Crystals of two elements: maximum zone-centre phonon frequency without LO shift and density of states near the Fermi level

The following table covers 10 crystals of two elements. The maximum zone-centre phonon frequency without LO shift and density of states near the Fermi level given there were calculated in VASP with optB88-vdW.

```
crystal,structure,"max. phonon at Γ, no LO shift (cm⁻¹)",DOS within 0.2 eV of the Fermi level (states/eV per atom)
LaSb,rock salt,112.1,0.12
CoMo,CsCl type,132.9,1.66
GeSn,zinc blende,217.6,0.07
YMg,CsCl type,220.6,1.25
RuSi2,fluorite,239.5,0.79
NiW,Pmma,239.9,0.78
AlNi,CsCl type,280.3,0.41
Al3Co2,P-3m1,375.2,0.80
TaN,zinc blende,393.3,0.64
TaN,WC type,533.6,0.03
```

Across these crystals, the maximum zone-centre phonon frequency without LO shift and the density of states near the Fermi level vary without any clear relation to each other. The density of states near the Fermi level is highest for CoMo and lowest for TaN (WC type), at 1.66 states/eV per atom and 0.03 states/eV per atom. GeSn and YMg have nearly the same maximum zone-centre phonon frequency without LO shift (217.6 cm⁻¹ and 220.6 cm⁻¹) but clearly different values of density of states near the Fermi level (0.07 states/eV per atom and 1.25 states/eV per atom).